### Worked example: Fermi velocity, density of states near the Fermi level and lattice parameter a of crystals of space group F-43m that contain platinum

Consider the following 11 crystals of space group F-43m that contain platinum. Their Fermi velocity, density of states near the Fermi level and lattice parameter a were calculated using VASP at the r2SCAN level, and the results are given in the table. The mean atomic mass column is obtained from the formula alone, not from the computed results.

| crystal | mean Fermi velocity (×10⁵ m/s) | DOS within 0.2 eV of the Fermi level (states/eV per atom) | mean atomic mass (u) | a (Å) |
|---|---|---|---|---|
| AgAu2Pt | 9.482 | 0.31 | 174.22 | 6.47 |
| GaAg2Pt | 11.055 | 0.31 | 120.14 | 6.36 |
| TaAlCuPt | 4.803 | 0.45 | 116.64 | 6.21 |
| LiCdPtSn | 10.222 | 0.26 | 108.28 | 6.55 |
| Zn2GaPt | 11.469 | 0.23 | 98.89 | 6.14 |
| NbAlCuPt | 4.212 | 0.55 | 94.63 | 6.22 |
| GaFe2Pt | 4.753 | 0.50 | 94.12 | 5.96 |
| TiAlCuPt | 2.719 | 0.36 | 83.37 | 6.11 |
| Li2PtSb | 8.543 | 0.29 | 82.68 | 6.31 |
| Mg2GaPt | 10.595 | 0.25 | 78.35 | 6.35 |
| Li2GaPt | 9.107 | 0.32 | 69.67 | 6.01 |

Crystals with a higher Fermi velocity tend, on the whole, to have a lower density of states near the Fermi level. Compare GaAg2Pt with LiCdPtSn: GaAg2Pt has the higher Fermi velocity, 11.055 ×10⁵ m/s as against 10.222 ×10⁵ m/s, and yet its density of states near the Fermi level (0.31 states/eV per atom) is higher than that of LiCdPtSn (0.26 states/eV per atom). A further case runs against the trend. For GaFe2Pt the Fermi velocity is 4.753 ×10⁵ m/s and for TiAlCuPt it is 2.719 ×10⁵ m/s, so GaFe2Pt has the higher Fermi velocity. Even so, the density of states near the Fermi level of GaFe2Pt, 0.50 states/eV per atom, is higher than the 0.36 states/eV per atom of TiAlCuPt.